Results for crystals that contain niobium: maximum atomic spin moments

Listed in the table are the maximum atomic spin moments of 6 crystals that contain niobium, computed with PBEsol using the GPAW code. The structures themselves come from an earlier relaxation with r2SCAN, not from the method used for the properties. The column with the mean atomic mass follows from the formula alone, not from the calculations.

| crystal | mean atomic mass (u) | max. spin moment of an atom (μB) |
|---|---|---|
| Ta2Nb2CrN5 (P-6m2) | 67.0 | 0.572 |
| Ti2NbMoO8 (C222) | 34.4 | 1.754 |
| TiTaNbVO8 (Pm) | 41.7 | 1.863 |
| HfTiNbMoO8 (P2) | 45.3 | 1.953 |
| NbFePb2O6 (P4/mmm) | 65.9 | 3.268 |
| Ba2NbFeO6 (P4/mmm) | 51.9 | 3.388 |

We looked for a connection between maximum atomic spin moment and mean atomic mass in these data but found none that is clear. Of all the crystals in the table, Ba2NbFeO6 has the largest maximum atomic spin moment, at 3.388 μB, and Ta2Nb2CrN5 the smallest maximum atomic spin moment, at 0.572 μB.